For 9 crystals of space group P6_3/mmc, we calculated net spin moment per atom and band gap with HSE06 in VASP. The results are in the table. Before the calculations, the structures were relaxed with PBE.

```
crystal	net moment per atom (μB)	band gap (eV)
NdO	1.9	0.000
MnPbO3	0.6	2.689
VHI	1.0	0.000
CsMnI3	0.0	3.990
EuAgAs	2.3	0.000
BaMnO3	0.6	2.877
BaVSe3	0.2	0.000
KMnI3	0.0	3.744
SrMnO3	0.6	2.697
```

A larger net spin moment per atom tends to go with a smaller band gap. MnPbO3 is an exception. Its net spin moment per atom is larger than that of BaVSe3 (0.6 μB against 0.2 μB), but its band gap is larger (2.689 eV against 0.000 eV). The mean band gap is 3.199 eV for the 5 crystals that contain manganese and 0.000 eV for the rest.